**Computed values for crystals of space group R32: minimum optical phonon frequency and mean nearest-neighbour distance**

For 6 crystals of space group R32, the minimum optical phonon frequency and mean nearest-neighbour distance were calculated with SevenNet-0 using SevenNet 0.13.0, and the results are collected in the following table.

```
crystal      min. optical phonon at Γ (cm⁻¹)  mean nearest-neighbour distance (Å)
KLiTa2O6                             -166.57                                 2.10
SrSc2HfO6                            -216.45                                 2.05
Au3Pb2Sb3O8                          -226.62                                 2.22
Sc2ZrPbO6                            -243.10                                 2.07
SrHfGa2O6                            -244.12                                 2.02
TaNbH2O6                            -1667.25                                 1.55
```

Among the crystals in the table, KLiTa2O6 has the highest minimum optical phonon frequency, at -166.57 cm⁻¹, and TaNbH2O6 the lowest, at -1667.25 cm⁻¹. In general, the mean nearest-neighbour distance is larger where the minimum optical phonon frequency is higher, with some exceptions. A case that does not fit is that of KLiTa2O6 and Au3Pb2Sb3O8. The minimum optical phonon frequency is -166.57 cm⁻¹ for KLiTa2O6 and -226.62 cm⁻¹ for Au3Pb2Sb3O8, and the mean nearest-neighbour distance is 2.10 Å and 2.22 Å, so the crystal with the higher minimum optical phonon frequency here has the smaller mean nearest-neighbour distance. Imaginary phonon frequencies are listed in the table as negative numbers. Where such a value appears, the structure is not stable in the form given.